For 8 boron-doped crystals, the density of states near the Fermi level and substitution energy were calculated with r2SCAN using VASP 6.6.1, and the values are given below.

```
crystal,crystal structure,defect,DOS within 0.4 eV of the Fermi level (states/eV per atom),substitution energy (eV)
Sc2C,CdI2 type,"B-doped, cell of 27 atoms",0.7,1.530
Ti3AlC,Pm-3m,"B-doped, cell of 35 atoms",0.6,1.153
Ti8CN3,P-4m2,"B-doped, cell of 24 atoms",0.6,3.750
ZrMoN2,P-6m2,"B-doped, cell of 36 atoms",0.5,1.051
Ti4CN3,R-3m,"B-doped, cell of 32 atoms",0.4,1.127
NbWSi2C4,P3m1,"B-doped, cell of 32 atoms",0.3,0.614
TiNb3Al2C2,P3m1,"B-doped, cell of 32 atoms",0.3,0.465
NbSi2C3,P3m1,"B-doped, cell of 24 atoms",0.3,1.080
```

Crystals with a higher substitution energy tend to have a higher density of states near the Fermi level as well. One exception is given by B-doped Ti8CN3, whose substitution energy (3.750 eV) is higher than that of B-doped Sc2C (1.530 eV) while its density of states near the Fermi level (0.6 states/eV per atom) is lower than that of B-doped Sc2C (0.7 states/eV per atom). The highest substitution energy in the table is found for B-doped Ti8CN3 (3.750 eV), the lowest for B-doped TiNb3Al2C2 (0.465 eV). Only neutral defects are treated, and the energies are stated for exchange of atoms with the pure elements.